## Calculated maximum atomic spin moment, volume per atom and band gap on the k-point mesh for crystals that contain vanadium

Calculations with PBE+U in VASP 6.6.1 gave the maximum atomic spin moment, volume per atom and band gap on the k-point mesh of the 11 crystals that contain vanadium listed here. Gaps under 0.1 eV are given as zero. Unlike the other columns, the mean atomic mass was obtained from the formula alone.

```
crystal,max. spin moment of an atom (μB),volume per atom (Å³),mean atomic mass (u),gap on the k-point mesh (eV)
LiTi2VF11 (C2/m),2.6,12.69,24.2,0.42
K3VO3F2 (Fmm2),0.0,18.27,28.2,3.71
RbCaV3O9 (P-6c2),0.0,18.99,30.2,2.96
NbV3O8 (Cm),1.8,12.78,31.1,0.46
V3CrCdO10 (C2/m),2.9,15.49,31.8,1.45
CaV3Rh4O12 (Im-3),1.9,10.96,39.8,0.00
VAgPdF6 (P31c),1.9,14.08,42.1,0.78
La2VCdO6 (P2_1/c),1.0,13.73,53.7,1.68
VTl2CuO4 (P2_1),0.0,19.75,73.4,2.17
V2Tl3BiO8 (P-3m1),0.0,17.59,75.1,2.41
Gd2VB2 (Pnma),7.0,19.09,77.4,0.00
```

The mean band gap on the k-point mesh was 1.85 eV for the 8 crystals that contain oxygen, and 0.40 eV for the rest. As a tendency, the band gap on the k-point mesh was smaller for crystals with a larger maximum atomic spin moment. Against this tendency, the band gap on the k-point mesh of V3CrCdO10 (1.45 eV) was larger than that of CaV3Rh4O12 (0.00 eV), even though its maximum atomic spin moment was larger (2.9 μB against 1.9 μB).